## Table of ionisation energy, electron affinity and band gap for films that contain aluminium

The table lists ionisation energy, electron affinity and band gap for 9 films that contain aluminium. I calculated every value with AM05, running Quantum ESPRESSO 7.5. These calculations start from structures that had already been relaxed with PBE.

```
crystal,crystal structure,film,ionisation energy (eV),electron affinity (eV),band gap (eV)
Sc2AlN3(001),Immm,18.5 Å,3.3,2.7,0.6
Al2InAs2P(100),Imm2,8.2 Å,5.2,4.0,1.2
Al5Sb2As3(110),–,"10 Å, Sb at the surface",4.7,4.4,0.3
AlP(10-10),wurtzite,10.1 Å,5.6,3.8,1.8
Al2GaAs2P(010),Cm,8.0 Å,5.3,4.1,1.2
ScAlInN3(001),–,"13 Å, In at the surface",3.3,3.0,0.3
Al6As5P(10-10),P31m,18.1 Å,5.3,3.8,1.5
AlAs(110),–,"10 Å, As at the surface",5.3,4.5,0.8
Al5As3P2(110),–,"10 Å, P at the surface",5.4,4.6,0.8
```

Averaged over the 5 crystals that contain phosphorus, the ionisation energy comes to 5.4 eV. For the rest it is 4.2 eV. Crystals with a larger band gap mostly have a higher ionisation energy as well, though not in every case. Against this, Al2InAs2P(100) has a larger band gap than AlAs(110) (1.2 eV against 0.8 eV), while its ionisation energy is lower: 5.2 eV against 5.3 eV.